The Debye temperature, density, mean nearest-neighbour distance and bulk modulus in the following table were computed in SevenNet 0.13.0 with SevenNet-l3i5, for 13 crystals that contain silicon.

```
crystal	structure	elastic Debye temperature (K)	density (g/cm³)	mean nearest-neighbour distance (Å)	bulk modulus (GPa)
Mg2SiGeO6	Cc	563.45	3.5	1.7573	95.86
Zr2SiGeO8	I-4	591.44	5.4	1.8032	215.10
WSi3O8	Immm	699.72	6.0	1.8236	241.22
W2SiGeO8	Cmm2	546.08	7.8	1.8855	226.75
TiMo2SiC4	P3m1	338.71	5.3	1.9511	188.52
TaSi3Ge2C2	Pm	346.33	5.7	2.0246	122.98
TiNbSiC	R3m	491.91	5.5	2.2908	157.06
FeRuSiP	Pm	496.30	7.2	2.3095	221.45
Ni3Si	Cu3Au type	478.93	7.9	2.4726	209.42
ScVSi2S2	P4mm	446.53	3.7	2.5667	93.83
TaW3Si5	Cm	329.83	11.0	2.5750	215.45
ZrSi	Cmcm	424.98	5.6	2.6152	117.28
LaPt2Si2	I4/mmm	234.55	10.5	2.6399	131.77
```

WSi3O8 has the highest Debye temperature in the table, 699.72 K, and LaPt2Si2 the lowest, 234.55 K. Looking down the columns, the crystals with the larger mean nearest-neighbour distance usually have the lower Debye temperature. Ni3Si and TiMo2SiC4 go against this. The mean nearest-neighbour distance of Ni3Si is larger (2.4726 Å against 1.9511 Å), but its Debye temperature is higher than that of TiMo2SiC4 (478.93 K against 338.71 K). ZrSi and LaPt2Si2 have nearly the same mean nearest-neighbour distance (2.6152 Å and 2.6399 Å), but clearly different Debye temperatures: 424.98 K against 234.55 K. On average, the Debye temperature is 600.17 K for the 4 crystals that contain oxygen and 398.67 K for the remaining ones.